Table of electron affinity, minimum direct gap and ionisation energy for films that contain oxygen

The table below lists the electron affinity, minimum direct gap and ionisation energy of 12 films that contain oxygen. All values were calculated with r2SCAN in VASP 6.6.1. The calculations start from structures relaxed with another method, PBEsol.

\begin{tabular}{lrrrrr}
\hline
crystal & crystal structure & film & electron affinity (eV) & minimum direct gap (eV) & ionisation energy (eV) \\
\hline
GeO2(001) & rutile & 11.6 Å & 6.0 & 1.3 & 7.31 \\
TiO2(100) & rutile & 4.6 Å & 4.7 & 3.7 & 8.39 \\
SiO2(100) & Pna2\_1 & 12.7 Å & 4.2 & 2.9 & 7.19 \\
La2MgHfSeO5(11-20) & – & 11 Å, Se at the surface & 4.0 & 3.1 & 7.13 \\
MgGeO3(001) & C2/c & 10.2 Å & 3.4 & 3.3 & 6.66 \\
ZrGeO4(001) & – & 10 Å, O at the surface & 3.4 & 4.5 & 7.86 \\
Y2Si3N4O3(100) & P-42\_1m & 11.4 Å & 2.7 & 2.1 & 4.71 \\
Lu2Si2O7(110) & C2/m & 5.3 Å & 2.6 & 4.2 & 6.76 \\
AlHO2(010) & Pnma & 7.1 Å & 2.2 & 4.6 & 6.82 \\
K2PdO2(010) & Immm & 7.9 Å & 1.9 & 0.4 & 2.19 \\
Al2O3(0001) & R-3c & 13.0 Å & 1.2 & 5.7 & 6.97 \\
Li2CdSiO4(100) & C2/m & 4.8 Å & 0.7 & 2.8 & 3.45 \\
\hline
\end{tabular}

Where the electron affinity is larger, the ionisation energy is usually higher too. Y2Si3N4O3(100) and Al2O3(0001) form an exception. The electron affinity of Y2Si3N4O3(100) (2.7 eV) is larger than that of Al2O3(0001) (1.2 eV). Even so, the ionisation energy of Y2Si3N4O3(100) (4.71 eV) is lower than that of Al2O3(0001) (6.97 eV). Of the crystals in the table, 3 contain germanium. Their electron affinity averages 4.3 eV, against 2.7 eV for the others.